# Calculated values of change in volume per atom and maximum gap near the Fermi level for nitrogen-doped crystals

The following table holds the change in volume per atom and maximum gap near the Fermi level of 9 nitrogen-doped crystals. Each value was obtained from an r2SCAN+D3(BJ) calculation in the unnamed code.

| crystal | crystal structure | defect | change in volume (%) | max. gap near the Fermi level (eV) |
|---|---|---|---|---|
| Ga2O3 | C2/m | N-doped, cell of 30 atoms | 0.816 | 2.1 |
| Ba2ZnMoO6 | Fm-3m | N-doped, cell of 40 atoms | 0.369 | 1.8 |
| K2TaSbO6 | Fm-3m | N-doped, cell of 40 atoms | 0.652 | 2.4 |
| Ba2ZrTiO6 | Fm-3m | N-doped, cell of 40 atoms | 0.555 | 1.8 |
| MgZnCdO3 | P3m1 | N-doped, cell of 36 atoms | 0.211 | 0.6 |
| Sr2ZrHfO6 | I4/m | N-doped, cell of 30 atoms | 0.643 | 3.2 |
| Ba2ScTaO6 | P4/mmm | N-doped, cell of 40 atoms | 0.447 | 1.4 |
| HfSiC2 | P3m1 | N-doped, cell of 36 atoms | -0.362 | 1.3 |
| MgTa2O6 | Pmn2_1 | N-doped, cell of 36 atoms | 0.638 | 1.5 |

On the whole, the crystals with the larger maximum gap near the Fermi level are also those with the larger change in volume per atom. N-doped Sr2ZrHfO6 and N-doped Ga2O3 form an exception. The maximum gap near the Fermi level of N-doped Sr2ZrHfO6 (3.2 eV) is larger than that of N-doped Ga2O3 (2.1 eV). Even so, the change in volume per atom of N-doped Sr2ZrHfO6 (0.643 %) is smaller than that of N-doped Ga2O3 (0.816 %). Among these crystals, N-doped Ga2O3 reaches the largest change in volume per atom. The crystal with the smallest change in volume per atom is N-doped HfSiC2.